## Table of net spin moment per atom and work function for films with (010) faces that contain boron

Below are 13 films with (010) faces that contain boron with their net spin moment per atom and work function. The values come from PBEsol calculations run in VASP 6.6.1.

```json
[
  {"crystal": "MnFe2Ni3B3(010)", "crystal structure": "–", "film": "8 Å, Mn at the surface", "net moment per atom (μB)": 0.909, "work function (eV)": 3.904},
  {"crystal": "FeNiB(010)", "crystal structure": "–", "film": "8 Å, Fe at the surface", "net moment per atom (μB)": 0.802, "work function (eV)": 4.043},
  {"crystal": "Co3B(010)", "crystal structure": "Pnma", "film": "9.8 Å", "net moment per atom (μB)": 0.902, "work function (eV)": 4.232},
  {"crystal": "Fe2CoNi3B3(010)", "crystal structure": "–", "film": "8 Å, Co at the surface", "net moment per atom (μB)": 0.630, "work function (eV)": 4.323},
  {"crystal": "Mn2GaB(010)", "crystal structure": "Pmn2_1", "film": "12.9 Å", "net moment per atom (μB)": 1.028, "work function (eV)": 4.499},
  {"crystal": "Fe2Ni3PdB3(010)", "crystal structure": "–", "film": "8 Å, Pd at the surface", "net moment per atom (μB)": 0.437, "work function (eV)": 4.525},
  {"crystal": "CrFeB2(010)", "crystal structure": "Pmc2_1", "film": "12.2 Å", "net moment per atom (μB)": 0.601, "work function (eV)": 4.604},
  {"crystal": "Ga2Fe3B10(010)", "crystal structure": "–", "film": "8 Å, Ga at the surface", "net moment per atom (μB)": 0.094, "work function (eV)": 4.628},
  {"crystal": "MnFeCo2B4(010)", "crystal structure": "–", "film": "8 Å, Mn at the surface", "net moment per atom (μB)": 0.473, "work function (eV)": 4.631},
  {"crystal": "FeCoB2(010)", "crystal structure": "Pmc2_1", "film": "3.9 Å", "net moment per atom (μB)": 0.759, "work function (eV)": 4.775},
  {"crystal": "FeB(010)", "crystal structure": "Pnma", "film": "8.8 Å", "net moment per atom (μB)": 0.590, "work function (eV)": 4.955},
  {"crystal": "MnFe2Ni3B6(010)", "crystal structure": "–", "film": "9 Å, Mn at the surface", "net moment per atom (μB)": 0.142, "work function (eV)": 5.090},
  {"crystal": "FeNiB2(010)", "crystal structure": "Pmc2_1", "film": "7.8 Å", "net moment per atom (μB)": 0.279, "work function (eV)": 5.171}
]
```

There is a broad trend in the table. A larger work function tends to go with a smaller net spin moment per atom, though not in every case. Not every crystal fits. FeCoB2(010) has the larger work function (4.775 eV, against 4.525 eV for Fe2Ni3PdB3(010)) but the larger net spin moment per atom (0.759 μB, against 0.437 μB). The net spin moment per atom is largest for Mn2GaB(010), at 1.028 μB, and smallest for Ga2Fe3B10(010), at 0.094 μB.